The table below lists the mean nearest-neighbour distance and density of 12 crystals of two elements, as calculated with EAM in LAMMPS 22 Jul 2025. The column for mean atomic mass is included for comparison. It is fixed by the formula rather than obtained from the calculations.

```
crystal   structure  mean nearest-neighbour distance (Å)  density (g/cm³)  mean atomic mass (u)
CoNi3          Cmmm                                 2.49             8.90                    59
FeCo3          Pmm2                                 2.50             8.64                    58
Fe3Ni2       P4/mmm                                 2.52             8.28                    57
Cu3Pd      P6_3/mmc                                 2.59             9.67                    74
Co3Ag    Cu3Au type                                 2.63             9.17                    71
Al4Cu          Immm                                 2.65             3.98                    34
FePd3          Pmmm                                 2.66            11.12                    94
CuAg           Pmma                                 2.68             9.72                    86
TaMo           R-3m                                 2.79            13.80                   138
Ag2Pd          C2/m                                 2.80            11.04                   107
AgAu3        I4/mmm                                 2.87            17.27                   175
TiAu8        I4/mmm                                 2.89            17.39                   180
```

Looking down the column for mean nearest-neighbour distance, we find the largest value for TiAu8 (2.89 Å) and the smallest for CoNi3 (2.49 Å). On the whole, the mean atomic mass is higher where the mean nearest-neighbour distance is larger, though the tendency is not without exceptions. The tendency has exceptions. One is Al4Cu, which has a larger mean nearest-neighbour distance than CoNi3 (2.65 Å against 2.49 Å) but a mean atomic mass of 34 u, lower than the 59 u of CoNi3. Al4Cu and FePd3 have nearly the same mean nearest-neighbour distance (2.65 Å and 2.66 Å), but clearly different mean atomic mass (34 u and 94 u).